Crystals with the wurtzite structure: lattice parameters a

16 crystals with the wurtzite structure with their lattice parameters a, calculated with r2SCAN+D3(BJ) in GPAW 26.7.0. Mean atomic mass comes from the formula alone.

```
crystal	a (Å)	mean atomic mass (u)
HgTe	4.61	164
HgSe	4.36	140
ZnTe	4.27	96
HgI	4.24	164
InP	4.14	73
ZnSe	3.97	72
AlP	3.85	29
GaP	3.85	50
InN	3.53	64
BAs	3.35	43
MgO	3.29	20
GeC	3.21	42
GaN	3.21	42
BP	3.18	21
HgF	3.12	110
SiC	3.07	20
```

HgTe has the largest lattice parameter a (4.61 Å), and SiC has the smallest lattice parameter a (3.07 Å). On the whole, the larger the lattice parameter a, the higher the mean atomic mass.

An exception is AlP: its lattice parameter a is larger than that of HgF (3.85 Å against 3.12 Å), yet its mean atomic mass is lower (29 u against 110 u). 4 crystals contain mercury. Their mean lattice parameter a is 4.08 Å, that of the others 3.58 Å. Similar lattice parameter a, different mean atomic mass: HgF has 3.12 Å and 110 u, SiC has 3.07 Å and 20 u.